For 13 crystals of three elements, the minimum direct gaps were calculated with DD-RSH-CAM, using VASP 6.6.1. The table collects the results. The geometries are those obtained by relaxing each crystal with r2SCAN. The column of mean atomic masses is derived from the formulas rather than computed.

| crystal | structure | mean atomic mass (u) | minimum direct gap (eV) |
|---|---|---|---|
| Al3InSb4 | I-42m | 85 | 1.48 |
| Ga3AlAs4 | Amm2 | 67 | 1.65 |
| ZnSiAs2 | I-42d | 61 | 1.78 |
| Al3InAs4 | I-42m | 62 | 2.10 |
| AgGaS2 | P3m1 | 60 | 2.33 |
| Al3InP4 | I-42m | 40 | 2.43 |
| SrCa2As2 | P-3m1 | 64 | 2.48 |
| HfZnN2 | I4_1/amd | 68 | 2.79 |
| TiSnO4 | Cmmm | 38 | 4.42 |
| Zn3BeS4 | P-43m | 42 | 4.68 |
| Mg3ZnS4 | P-43m | 33 | 5.01 |
| AlInO3 | R3c | 38 | 5.33 |
| Zr3HfO8 | I-42m | 48 | 6.84 |

Of all entries, Zr3HfO8 shows the largest minimum direct gap and Al3InSb4 the smallest minimum direct gap. As a rule, though not without exceptions, a larger minimum direct gap goes with a lower mean atomic mass in this table. The tendency does not hold for HfZnN2 and ZnSiAs2. The minimum direct gap of HfZnN2 is larger (2.79 eV against 1.78 eV), but its mean atomic mass is higher (68 u against 61 u). Another exception: Zr3HfO8 has a larger minimum direct gap than TiSnO4 (6.84 eV against 4.42 eV), yet its mean atomic mass is higher, 48 u compared with 38 u.